**Computed ionisation energy, mean nearest-neighbour distance and band gap of films with (001) faces**

Listed: 6 films with (001) faces, with their ionisation energy, mean nearest-neighbour distance and band gap from PBEsol calculations in Quantum ESPRESSO 7.5.

```
crystal       crystal structure                     film  ionisation energy (eV)  mean nearest-neighbour distance (Å)  band gap (eV)
MgZnO2(001)                   –  11 Å, Zn at the surface                   4.550                                2.105            1.4
KF(001)               rock salt                   15.9 Å                   6.062                                2.632            5.3
CsI(001)              rock salt                   15.3 Å                   5.483                                3.783            3.9
SnPbF4(001)                   –   8 Å, Sn at the surface                   6.375                                2.282            3.8
SiO2(001)              P4_32_12                    5.3 Å                   7.604                                1.568            3.4
Ta2ZnO6(001)           P4_2/mnm                    4.6 Å                   8.146                                1.846            0.6
```

In most cases, the crystal with the larger mean nearest-neighbour distance also has the larger band gap. This does not hold for MgZnO2(001) and SiO2(001). The mean nearest-neighbour distance of MgZnO2(001), 2.105 Å, exceeds the 1.568 Å of SiO2(001), but the band gap of MgZnO2(001) is smaller: 1.4 eV against 3.4 eV.